# Calculated transverse speed of sound, shear modulus, mean nearest-neighbour distance and bulk modulus for crystals that contain indium

Below are the transverse speed of sound, shear modulus, mean nearest-neighbour distance and bulk modulus of 6 crystals that contain indium. None of these values is measured: each was calculated with PET-MAD-S 1.6, using UPET 0.3.1.

```
crystal       structure  transverse speed of sound (km/s)  shear modulus (GPa)  mean nearest-neighbour distance (Å)  bulk modulus (GPa)
Zn2GaIn3Te8          C2                              1.80                   18                                 2.69               28.39
In3SbAsP           P3m1                              2.12                   24                                 2.63               53.10
AlIn5SbAs3P2         P1                              2.34                   28                                 2.53               58.38
MgIn4HgS8         F-43m                              2.25                   25                                 2.54               71.32
ZrInN2           P4/mmm                              3.84                  115                                 2.30              207.43
Li2In2Ag            R3m                              1.66                   17                                 2.83               46.50
```

Sorting by shear modulus instead of mean nearest-neighbour distance simply turns the list upside down, with no exceptions. The mean nearest-neighbour distance ranges from 2.30 Å for ZrInN2 to 2.83 Å for Li2In2Ag.

Bear in mind that these calculations say nothing about whether every crystal here can be synthesised. Some are known only as computed structures.